Computed minimum optical phonon frequency, transverse speed of sound and elastic constant C44 for crystals that contain lithium

We calculated the minimum optical phonon frequency, transverse speed of sound and elastic constant C44 of 16 crystals that contain lithium with PET-OMat-S, running the calculations in UPET 0.3.1. The table gathers the results.

```
crystal	min. optical phonon at Γ (cm⁻¹)	transverse speed of sound (km/s)	C44 (GPa)
Li2TiCoAs2 (P-4m2)	95.2	2.48	25.58
LiZnPO4 (I-4)	167.7	2.95	40.50
Li2InSb (P4/mmm)	62.5	1.90	21.96
LiAg2PS4 (I-42m)	43.7	1.98	21.34
LiAgOs2O6 (R32)	73.2	2.82	88.02
LiPbBO4 (I-4)	158.1	2.45	39.62
LiYTe2 (R-3m)	87.8	1.94	14.94
Li2TaCo3O8 (R-3m)	91.6	3.24	57.20
Li4WO4 (I4/m)	188.0	2.64	24.40
Li6SeC (P-6m2)	105.6	2.95	13.81
LiAsSe2 (R-3m)	-41.2	2.39	22.17
NaLi2LaSb2 (P-3m1)	86.1	2.52	31.73
LiYTe2 (R3m)	21.0	1.03	2.43
Li2NbVO6 (R3)	146.1	3.10	28.48
Li2NbSbO6 (R-3)	118.9	4.31	98.56
Li3NbO4 (I-42m)	245.3	3.29	45.34
```

As a rough rule, crystals with a higher transverse speed of sound also tend to have a higher elastic constant C44. Li6SeC and LiPbBO4 run against this tendency. Li6SeC has the higher transverse speed of sound of the two (2.95 km/s and 2.45 km/s), while its elastic constant C44 is lower (13.81 GPa and 39.62 GPa). If we take only the crystals that contain oxygen, there are 8 of them, and their mean elastic constant C44 is 52.77 GPa. The remaining ones come to 19.25 GPa. A negative number among the phonon frequencies is the usual way of writing an imaginary frequency. If you see one, you can conclude that the structure, as given, is not stable.